## Results for films that contain manganese: maximum atomic spin moment and surface energy

The following table contains the calculated maximum atomic spin moment and surface energy for 14 films that contain manganese. All values were obtained with PBE in Quantum ESPRESSO.

```
crystal         crystal structure    film  max. spin moment of an atom (μB)  surface energy (J/m²)
Na2MnCl4(010)                Pbam  12.0 Å                               4.3                  0.206
Mn2TeS(11-20)                 R3m   8.3 Å                               4.2                  0.288
MnO(001)                rock salt  13.3 Å                               4.1                  0.524
LiMnAsO4(100)                 I-4   5.0 Å                               3.9                  0.512
MnBi(11-20)             NiAs type   6.5 Å                               3.8                  0.764
MnTe2(001)                   Pa-3   6.7 Å                               3.8                  0.237
Mn2BiSb(11-20)              P-6m2   6.3 Å                               3.7                  0.847
MnNiAs(110)          half-Heusler   4.0 Å                               3.7                  1.252
MnAlCoCu(110)                P4mm   8.3 Å                               3.5                  1.595
MnZn(110)               CsCl type   8.5 Å                               3.4                  1.494
VMnO4(001)                 P2_1/c   7.3 Å                               3.1                  0.880
Mn2GaSi(100)               Pmn2_1   3.8 Å                               2.9                  1.216
MnO2(100)                  rutile   4.5 Å                               2.4                  0.799
MnP(001)                     Pnma   5.9 Å                               2.3                  1.951
```

With 4.3 μB, Na2MnCl4(010) showed the largest maximum atomic spin moment of all entries. At the other end, the maximum atomic spin moment of MnP(001) was 2.3 μB. A tendency was seen for the surface energy to be lower in crystals with a larger maximum atomic spin moment. For MnNiAs(110) and MnO2(100), the relation was reversed: MnNiAs(110) had the larger maximum atomic spin moment (3.7 μB, compared with 2.4 μB), yet its surface energy (1.252 J/m²) was higher than that of MnO2(100) (0.799 J/m²).